VASP calculations with PBE+U supplied the net spin moment per atom and band gap on the k-point mesh of the 9 crystals that contain nickel tabulated below. A gap below 0.1 eV counts as zero.

```
crystal,structure,net moment per atom (μB),gap on the k-point mesh (eV)
Gd2NiB10,Pbam,0.00,0.0
Cs4BaNi3F12,R-3m,0.30,5.7
EuGa3Ni10,Fmm2,0.45,0.0
Gd2CoNi2Si6,P2/m,0.00,0.0
Ni2HgP2O8,Fddd,0.00,2.0
Ca2MnNiO5,Ima2,0.11,0.0
Rb3CoNi2F9,P6_3/mmc,0.00,3.5
Ba5VNi2O10,I4/mmm,0.17,0.0
SrNi2F8,I422,0.18,1.8
```

Across these crystals, band gaps on the k-point mesh and net spin moments per atom vary without evident connection.